Computed values of shear modulus and transverse speed of sound for crystals that contain tellurium

For 13 crystals that contain tellurium, the shear modulus and transverse speed of sound were calculated with PBEsol, using the unnamed plane-wave code, and the results are collected in the following table.

```
crystal,structure,shear modulus (GPa),transverse speed of sound (km/s)
LiTaTeO6,Imma,83.59,4.05
Ge3TeSe2,C2/c,44.52,2.71
Th2SiGeTe2,P4/mmm,50.29,2.40
Zn4BeTe2Se3,Imm2,29.25,2.32
Sn4Te2SeS,P2/m,30.94,2.22
Th2AsPTe2,P-4m2,40.12,2.13
Zn5CdTe5S,P3m1,21.06,1.94
Ga2CuAgTe3Se,Pc,20.21,1.84
MgZnCd2TeSe3,P1,16.97,1.82
MgNi2Te3,P6_322,23.29,1.80
LiAlTe2,I-42d,12.48,1.75
ZnCd2Te3,Cmc2_1,16.41,1.68
Cd3HgTeSe2S,Cm,14.49,1.53
```

Of the crystals listed, LiTaTeO6 has the highest shear modulus (83.59 GPa), while LiAlTe2 has the lowest shear modulus (12.48 GPa). On the whole, a higher shear modulus is accompanied by a higher transverse speed of sound, though some exceptions occur.

If Th2AsPTe2 is compared with Zn4BeTe2Se3, the tendency is seen to be reversed. The shear modulus of Th2AsPTe2 (40.12 GPa) is higher than that of Zn4BeTe2Se3 (29.25 GPa), whereas its transverse speed of sound (2.13 km/s) is lower than that of Zn4BeTe2Se3 (2.32 km/s). Averaged over the 4 crystals that contain cadmium, the shear modulus comes to 17.23 GPa, against 37.19 GPa for the crystals that do not.